Minimum direct gap, effective hole mass and effective electron mass of crystals of space group P1

Calculated values of minimum direct gap, effective hole mass and effective electron mass are given for 7 crystals of space group P1. All calculations were carried out in CP2K at the PBE level. The geometries are those obtained from an earlier relaxation with PBEsol.

| crystal | minimum direct gap (eV) | hole mass (mₑ) | electron mass (mₑ) |
|---|---|---|---|
| Al2Ga3InAs4P2 | 1.0 | 0.2 | 0.082 |
| Mg4ZrSi2SnN8 | 3.0 | 2.3 | 0.350 |
| Mg4Si2GeSnN8 | 3.2 | 1.8 | 0.298 |
| ScInSiGeO7 | 3.4 | 2.2 | 0.440 |
| K2Li8NbSbO10 | 3.7 | 2.6 | 0.864 |
| SiGe2CN4O2 | 3.9 | 1.6 | 0.594 |
| HfSiCO6 | 4.8 | 2.8 | 1.808 |

The minimum direct gap ranges from 1.0 eV for Al2Ga3InAs4P2 to 4.8 eV for HfSiCO6. In general, a larger effective electron mass goes with a larger minimum direct gap in this table, although the relation does not hold for every pair. One deviation is found for Mg4ZrSi2SnN8 and Mg4Si2GeSnN8. The effective electron mass is 0.350 mₑ for Mg4ZrSi2SnN8 and 0.298 mₑ for Mg4Si2GeSnN8, while the minimum direct gap is 3.0 eV and 3.2 eV, so the minimum direct gap of Mg4ZrSi2SnN8 is smaller despite its larger effective electron mass. A mean minimum direct gap of 4.0 eV is obtained for the 4 crystals that contain oxygen, compared with 2.4 eV for the others.